Calculations with PET-OMat-S in UPET 0.3.1 supplied the Poisson's ratio, mean nearest-neighbour distance and elastic constant C13 for the 16 crystals that contain oxygen listed here.

| crystal | structure | Poisson's ratio | mean nearest-neighbour distance (Å) | C13 (GPa) |
|---|---|---|---|---|
| LiAgOs2O6 | R32 | 0.3229 | 2.00 | 137.62 |
| CrCoO3 | R3c | 0.2507 | 1.94 | 129.99 |
| CrFe3O6 | R3 | 0.2975 | 1.99 | 125.07 |
| CdCuO2 | P4/mmm | 0.3966 | 2.27 | 118.71 |
| GaInO3 | P6_3/mmc | 0.3088 | 2.02 | 116.83 |
| Sr2VGaO6 | P4/mmm | 0.2505 | 2.06 | 95.37 |
| MnZn5O6 | P3m1 | 0.3553 | 2.01 | 88.18 |
| MgO | P4_2/mnm | 0.3320 | 1.97 | 87.56 |
| CaPtB2O6 | R-3 | 0.3244 | 1.55 | 83.76 |
| ScFe2BiO6 | R3 | 0.2997 | 2.04 | 81.16 |
| LiHf2FeO6 | R3 | 0.2880 | 2.04 | 70.85 |
| MgCdWGeO6 | R3 | 0.3168 | 2.00 | 69.96 |
| La2AlFeO6 | P4/mmm | 0.1682 | 2.06 | 60.65 |
| SrPd2O6 | P-31m | 0.3338 | 2.04 | 59.65 |
| LaFeBiO | P4/nmm | 0.3776 | 2.53 | 57.23 |
| MnAs2O6 | P-31m | 0.2860 | 1.91 | 56.97 |

Knowing the mean nearest-neighbour distance of one of these crystals says little about its elastic constant C13. The spread in elastic constant C13 is bounded by MnAs2O6, at 56.97 GPa, and LiAgOs2O6, at 137.62 GPa.